The table below lists the net spin moment per atom and band gap of 6 single layers that contain iodine, all calculated with HSE06 in VASP. Before these calculations, the crystal structures had been relaxed with PBE.

| crystal | net moment per atom (μB) | band gap (eV) |
|---|---|---|
| CrI2 | 1.333 | 2.382 |
| CrI3 | 0.750 | 2.026 |
| MnI2 | 1.667 | 3.341 |
| Fe2AsI | 1.640 | 0.000 |
| NiI2 | 0.667 | 2.438 |
| FeI2 | 1.333 | 0.000 |

Knowing the band gap of a crystal in this table does not tell us much about its net spin moment per atom.